# Crystals that contain silicon and their Young's modulus, volume per atom and bulk modulus

So what's in the table: 14 crystals that contain silicon, with Young's modulus, volume per atom and bulk modulus for each, worked out using MACE-MPA-0 in MACE.

```
crystal            Young's modulus (GPa)  volume per atom (Å³)  bulk modulus (GPa)
Nb4WSi (P4/mcc)                   145.99                17.437               173.0
Hf2TiTaSi4 (Pmmm)                 121.69                16.426               131.3
PtSi (rock salt)                   82.96                16.037               132.2
Ta3Si2Ge4 (C2)                    319.93                15.539               201.6
CoPdIr2Si8 (Cmmm)                  83.17                15.080               167.9
TaNiSi4 (R-3m)                    157.62                14.639               141.8
Si3GeSnC3 (Pmm2)                  159.38                14.150               136.4
Co2NiPt5Si8 (Cm)                  208.79                13.991               188.0
TiTaNi2Si4 (P2/m)                 183.04                13.589               162.7
Zr2HfSiO8 (Cmmm)                  246.06                11.726               199.2
WMoSi2C4 (P3m1)                   235.31                11.561               176.4
ZnCdSi2O6 (Cm)                    223.22                10.016               170.7
TiSiO4 (Pmn2_1)                   359.41                 9.314               236.7
Si3GeC4 (Pm-3m)                   372.19                 9.181               177.3
```

There's a general trend here: the higher the Young's modulus, the higher the bulk modulus, more or less. Si3GeSnC3 and CoPdIr2Si8 don't follow the trend. The Young's modulus of Si3GeSnC3 is 159.38 GPa, that of CoPdIr2Si8 83.17 GPa, yet Si3GeSnC3 has the lower bulk modulus: 136.4 GPa against 167.9 GPa. Likewise, for TiTaNi2Si4 and Nb4WSi the Young's modulus is higher for TiTaNi2Si4 (183.04 GPa vs. 145.99 GPa), while the bulk modulus of TiTaNi2Si4 is lower, 162.7 GPa against 173.0 GPa. The range of Young's modulus runs from 82.96 GPa for PtSi up to 372.19 GPa for Si3GeC4. The 3 crystals that contain germanium have a mean Young's modulus of 283.83 GPa, the rest 186.11 GPa.